This table holds calculated values of electron affinity and ionisation energy for 11 sheets that contain sulfur. The calculations used HSEsol and were run in VASP. Before these calculations, all structures were relaxed with a different method, PBE+D3(BJ).

```
crystal,form,electron affinity (eV),ionisation energy (eV)
WMoS4,2 layers,3.98,5.821
PtS2,3 layers,4.84,5.862
W2SeS3,2 layers,4.01,5.912
InS,3 layers,4.55,6.522
Sn2SeS3,3 layers,5.14,7.004
TiS3,2 layers,4.80,5.882
ZrS2,"turned 180°, S over S",5.28,6.958
Bi2S2O,2 layers,4.52,5.395
WS2,"turned 180°, S over a hollow",3.71,5.721
SnS2,"parallel, S over a deeper S",5.08,7.345
In2S3,"parallel, S over S",5.76,7.497
```

The ionisation energy is highest for In2S3 at 7.497 eV and lowest for Bi2S2O at 5.395 eV. Crystals with a higher ionisation energy mostly have a larger electron affinity as well. Compare WMoS4 and Bi2S2O: the ionisation energy is 5.821 eV for WMoS4 and 5.395 eV for Bi2S2O, while the electron affinity is 3.98 eV and 4.52 eV. Against the tendency, the electron affinity of WMoS4 is smaller.